Calculated minimum direct gap, ionisation energy and electron affinity for films that contain sulfur

I ran LDA calculations in VASP 6.6.1 for 12 films that contain sulfur. The table gives their minimum direct gap, ionisation energy and electron affinity. The geometries come from an earlier relaxation with PBEsol. That is not the method behind the values here.

```
crystal         crystal structure    film  minimum direct gap (eV)  ionisation energy (eV)  electron affinity (eV)
LiGaS2(010)                Pna2_1  15.8 Å                     2.77                    6.54                   3.771
Na4SnS4(001)              P-42_1c  10.4 Å                     1.99                    6.09                   4.110
PtSnS4(110)                  Imma  10.2 Å                     0.58                    6.03                   5.468
CuAgS(100)                   Cmcm   7.8 Å                     1.58                    5.81                   4.355
Ir2SbAsS2(001)               P2_1   5.9 Å                     0.45                    5.12                   4.740
NaBiS2(11-20)                R-3m   4.0 Å                     2.46                    5.06                   2.849
Al2CS(11-20)                  R3m   3.4 Å                     1.74                    5.02                   3.289
Ge3TeSeS(010)                  Cm   7.9 Å                     0.86                    5.02                   4.332
GeSnTeS(11-20)                R3m   8.3 Å                     0.75                    4.90                   4.265
GePbSeS(100)               Pmn2_1   8.0 Å                     0.81                    4.85                   4.040
PbSnS2(10-10)                R-3m   5.9 Å                     0.47                    4.73                   4.289
Pb2SeS(11-20)                P3m1  10.4 Å                     0.48                    4.69                   4.358
```

The electron affinity ranges from 2.849 eV for NaBiS2(11-20) to 5.468 eV for PtSnS4(110). Crystals with a larger minimum direct gap mostly have a smaller electron affinity. It is a tendency, not a strict rule.

Against this, CuAgS(100) has a larger minimum direct gap than GeSnTeS(11-20) (1.58 eV against 0.75 eV). Its electron affinity, 4.355 eV, is larger than that of GeSnTeS(11-20), 4.265 eV. Likewise, PtSnS4(110) and PbSnS2(10-10) do not follow it. For minimum direct gap, PtSnS4(110) comes out at 0.58 eV and PbSnS2(10-10) at 0.47 eV, so PtSnS4(110) has the larger minimum direct gap. For electron affinity, PtSnS4(110) gives 5.468 eV and PbSnS2(10-10) gives 4.289 eV, so the electron affinity of PtSnS4(110) is larger.